# Elastic constant C11, maximum zone-centre phonon frequency without LO shift and Debye temperature of crystals that contain tin: calculated values

For 12 crystals that contain tin, the elastic constant C11, maximum zone-centre phonon frequency without LO shift and Debye temperature given here were obtained from calculations with PET-OMat-S, performed in UPET 0.3.1.

```json
[
  {"crystal": "ZnGa2SnN4 (I-42m)", "C11 (GPa)": 210, "max. phonon at Γ, no LO shift (cm⁻¹)": 626.30, "elastic Debye temperature (K)": 522.72},
  {"crystal": "Si6SnC (R3m)", "C11 (GPa)": 167, "max. phonon at Γ, no LO shift (cm⁻¹)": 567.33, "elastic Debye temperature (K)": 490.99},
  {"crystal": "K4SnP2 (R-3m)", "C11 (GPa)": 25, "max. phonon at Γ, no LO shift (cm⁻¹)": 265.89, "elastic Debye temperature (K)": 184.39},
  {"crystal": "Ge4SnTe4S (R3m)", "C11 (GPa)": 68, "max. phonon at Γ, no LO shift (cm⁻¹)": 226.00, "elastic Debye temperature (K)": 191.96},
  {"crystal": "ZnSnAs2 (I-42d)", "C11 (GPa)": 73, "max. phonon at Γ, no LO shift (cm⁻¹)": 224.53, "elastic Debye temperature (K)": 255.05},
  {"crystal": "FeOs2Sn (Heusler)", "C11 (GPa)": 302, "max. phonon at Γ, no LO shift (cm⁻¹)": 204.30, "elastic Debye temperature (K)": 304.81},
  {"crystal": "Ge2Sn3Pb (P3m1)", "C11 (GPa)": 58, "max. phonon at Γ, no LO shift (cm⁻¹)": 194.72, "elastic Debye temperature (K)": 172.01},
  {"crystal": "ZrCuSn2 (P4/nmm)", "C11 (GPa)": 151, "max. phonon at Γ, no LO shift (cm⁻¹)": 193.23, "elastic Debye temperature (K)": 279.79},
  {"crystal": "Th5Sn3 (P6_3/mcm)", "C11 (GPa)": 122, "max. phonon at Γ, no LO shift (cm⁻¹)": 147.10, "elastic Debye temperature (K)": 187.07},
  {"crystal": "BaSn2 (P-3m1)", "C11 (GPa)": 59, "max. phonon at Γ, no LO shift (cm⁻¹)": 140.48, "elastic Debye temperature (K)": 169.47},
  {"crystal": "SnPb2Te2Se (P-3m1)", "C11 (GPa)": 67, "max. phonon at Γ, no LO shift (cm⁻¹)": 133.81, "elastic Debye temperature (K)": 172.03},
  {"crystal": "NdSn2Pb (P4/mmm)", "C11 (GPa)": 61, "max. phonon at Γ, no LO shift (cm⁻¹)": 119.38, "elastic Debye temperature (K)": 137.11}
]
```

In general, the elastic constant C11 tends to be higher where the Debye temperature is higher. A counterexample is provided by K4SnP2 and NdSn2Pb. With a Debye temperature of 184.39 K, K4SnP2 exceeds the 137.11 K of NdSn2Pb in this respect, yet its elastic constant C11 is lower: 25 GPa, as opposed to 61 GPa for NdSn2Pb. Among the crystals in the table, FeOs2Sn has the highest elastic constant C11, at 302 GPa, and K4SnP2 has the lowest elastic constant C11, at 25 GPa.

Computations of this nature leave open whether every one of these crystals can be produced, and a number of them remain theoretical.